Crystals that contain cadmium: calculated minimum optical phonon frequency, mean nearest-neighbour distance and maximum zone-centre phonon frequency without LO shift

For 8 crystals that contain cadmium, the minimum optical phonon frequency, mean nearest-neighbour distance and maximum zone-centre phonon frequency without LO shift listed here were calculated with SevenNet-l3i5+D3(BJ), using SevenNet 0.13.0.

```
crystal,structure,min. optical phonon at Γ (cm⁻¹),mean nearest-neighbour distance (Å),"max. phonon at Γ, no LO shift (cm⁻¹)"
CdTe,wurtzite,22.4,2.83,144.68
Cd2SeS,R3m,33.3,2.57,257.19
CdGeAs2,I-42d,40.1,2.50,242.90
CdSiAs2,I-42d,40.1,2.43,348.34
Zn2CdHgS4,P3m1,29.0,2.39,328.97
Mg4CdO5,Immm,100.7,2.10,615.15
ZnCdO2,R3m,60.3,2.04,538.22
MgZn4CdO6,Cm,55.3,2.00,595.26
```

With 615.15 cm⁻¹, Mg4CdO5 has the highest maximum zone-centre phonon frequency without LO shift in the table, and CdTe has the lowest, at 144.68 cm⁻¹. A higher maximum zone-centre phonon frequency without LO shift is, for the most part, accompanied by a smaller mean nearest-neighbour distance. An exception appears with Cd2SeS and CdGeAs2. Although Cd2SeS has the higher maximum zone-centre phonon frequency without LO shift (257.19 cm⁻¹ against 242.90 cm⁻¹), its mean nearest-neighbour distance of 2.57 Å is larger than the 2.50 Å of CdGeAs2.